For this comparison I took 12 crystals that contain sulfur and calculated their formation energy and volume per atom with PBE+D3(BJ), using GPAW 26.7.0.

| crystal | formation energy (eV/atom) | volume per atom (Å³) |
|---|---|---|
| Sb4Te3S3 (P2/m) | -0.20 | 27.319 |
| Pt2Te3S (P3m1) | -0.38 | 21.971 |
| Ga4Cu4Se5S3 (P3m1) | -0.24 | 20.996 |
| MoTeS (P-3m1) | -0.59 | 20.457 |
| Hf3ReS8 (P-6m2) | -1.19 | 20.363 |
| VSnS4 (C2/m) | -0.66 | 19.521 |
| WSnS4 (P-6m2) | -0.51 | 19.474 |
| NbW3Se5S3 (Pm) | -0.77 | 19.184 |
| Mo2Se3S (P2/m) | -0.77 | 19.074 |
| V2TeSeS2 (P3m1) | -0.73 | 18.918 |
| TiNbS4 (P-6m2) | -1.23 | 18.451 |
| Ta2Re2SeS7 (P3m1) | -0.76 | 18.135 |

Of all the crystals in the table, Sb4Te3S3 has the largest volume per atom, 27.319 Å³. The smallest volume per atom, 18.135 Å³, belongs to Ta2Re2SeS7. I see a general tendency for the formation energy to be higher when the volume per atom is larger. It is a tendency, not a law. Hf3ReS8 and V2TeSeS2 break the pattern. With 20.363 Å³, Hf3ReS8 has the larger volume per atom (against 18.918 Å³ for V2TeSeS2), while its formation energy of -1.19 eV/atom is lower than the -0.73 eV/atom of V2TeSeS2. Averaging the volume per atom gives 22.166 Å³ for the 4 crystals that contain tellurium and 19.400 Å³ for all the others.